## Table of band gap and ionisation energy for films with (11-20) faces

The table below lists the band gap and ionisation energy of 10 films with (11-20) faces, which we calculate with HSE06+D3(BJ) in VASP. We relax the crystal structures with PBEsol before these calculations.

```json
[
  {"crystal": "Al4C3(11-20)", "crystal structure": "R-3m", "film": "5.0 Å", "band gap (eV)": 0.893, "ionisation energy (eV)": 5.1},
  {"crystal": "Cd2HgSeS2(11-20)", "crystal structure": "P3m1", "film": "6.3 Å", "band gap (eV)": 2.271, "ionisation energy (eV)": 6.2},
  {"crystal": "HgCdTe2(11-20)", "crystal structure": "P3m1", "film": "9.2 Å", "band gap (eV)": 1.888, "ionisation energy (eV)": 5.7},
  {"crystal": "MgO(11-20)", "crystal structure": "wurtzite", "film": "8.3 Å", "band gap (eV)": 4.575, "ionisation energy (eV)": 6.7},
  {"crystal": "CdZnS2(11-20)", "crystal structure": "P3m1", "film": "5.9 Å", "band gap (eV)": 3.422, "ionisation energy (eV)": 6.8},
  {"crystal": "Zn2Si2Sb2AsP(11-20)", "crystal structure": "–", "film": "8 Å, P at the surface", "band gap (eV)": 0.934, "ionisation energy (eV)": 5.4},
  {"crystal": "AlGaPN(11-20)", "crystal structure": "P3m1", "film": "7.0 Å", "band gap (eV)": 2.022, "ionisation energy (eV)": 5.8},
  {"crystal": "GaInSb2(11-20)", "crystal structure": "R3m", "film": "6.7 Å", "band gap (eV)": 0.501, "ionisation energy (eV)": 4.9},
  {"crystal": "InN(11-20)", "crystal structure": "wurtzite", "film": "7.1 Å", "band gap (eV)": 1.276, "ionisation energy (eV)": 5.9},
  {"crystal": "SrCaO2(11-20)", "crystal structure": "P-6m2", "film": "5.1 Å", "band gap (eV)": 1.772, "ionisation energy (eV)": 3.2}
]
```

The table places CdZnS2(11-20) at one end of the ionisation energy range, with 6.8 eV, and SrCaO2(11-20) at the other, with 3.2 eV. In most cases, a larger band gap goes together with a higher ionisation energy. One departure is seen for HgCdTe2(11-20), whose band gap of 1.888 eV is larger than the 1.276 eV of InN(11-20), while its ionisation energy of 5.7 eV is lower than the 5.9 eV of InN(11-20). A mean ionisation energy of 6.2 eV holds for the 3 crystals that contain cadmium, against 5.3 eV for the remaining ones.